Elastic constant C13, longitudinal speed of sound, minimum optical phonon frequency and elastic constant C11 of crystals of space group P6_3/mmc

Here are 12 crystals of space group P6_3/mmc with their elastic constant C13, longitudinal speed of sound, minimum optical phonon frequency and elastic constant C11. The values were calculated with PET-OMat-S, using UPET 0.3.1.

| crystal | C13 (GPa) | longitudinal speed of sound (km/s) | min. optical phonon at Γ (cm⁻¹) | C11 (GPa) |
|---|---|---|---|---|
| La2Ir2I | 17 | 3.1 | 19 | 129.52 |
| HfAg3 | 81 | 3.6 | 27 | 137.90 |
| LaZnSi | 43 | 5.1 | 87 | 156.15 |
| Hf3Ta2Si | 108 | 4.1 | -99 | 201.38 |
| Ti2SnB | 54 | 6.1 | 67 | 214.45 |
| LuIn3C3 | 53 | 4.9 | 37 | 224.46 |
| MnAl2Si | 58 | 7.2 | 139 | 229.56 |
| Ni2Sn | 72 | 4.7 | 34 | 235.92 |
| GaInO3 | 117 | 6.4 | 81 | 255.98 |
| V2AlN | 122 | 7.8 | 95 | 287.12 |
| WMo2N3 | 217 | 7.5 | 74 | 555.33 |
| VCrN2 | 159 | 9.9 | 160 | 563.41 |

As a rough guide, the crystals whose minimum optical phonon frequency is higher are mostly also the ones whose longitudinal speed of sound is higher. An example that does not fit is LaZnSi, whose minimum optical phonon frequency of 87 cm⁻¹ is higher than the 74 cm⁻¹ of WMo2N3, while its longitudinal speed of sound, at 5.1 km/s, is lower than the 7.5 km/s of WMo2N3. The longitudinal speed of sound ranges from 3.1 km/s for La2Ir2I up to 9.9 km/s for VCrN2. In the phonon table, a negative frequency is how an imaginary frequency is listed. An imaginary frequency means that the structure is not stable in this form.